## Lattice parameter c and lattice parameter b for a set of crystals of space group P222

This table holds calculated lattice parameter c and lattice parameter b for 14 crystals of space group P222. The calculations used MACE-MPA-0 and were run in MACE 0.3.16.

```
crystal,c (Å),b (Å)
HfTiNbGeO8,5.14,4.9551
ZrHfTiGeO8,5.14,5.1098
ZrHfNbGeO8,5.11,5.1129
GaInCdS4,5.88,5.6355
GaInCdSe4,6.08,5.8703
ScInCdSe4,6.02,5.9596
RbYCdN2,6.72,6.1951
CsYCdN2,7.02,6.1951
CsRbY2Cd2N4,6.85,6.2130
GaInCdTe4,6.44,6.2852
CuAuHgI4,6.54,6.3716
KCuHgI4,8.16,6.3804
CuAgHgI4,6.52,6.3940
LiCuHgI4,6.40,6.4129
```

Where the lattice parameter c is larger, the lattice parameter b is mostly larger too. CsYCdN2 and LiCuHgI4 go against this tendency. CsYCdN2 has the larger lattice parameter c of the two (7.02 Å against 6.40 Å). Yet its lattice parameter b is smaller: 6.1951 Å against 6.4129 Å.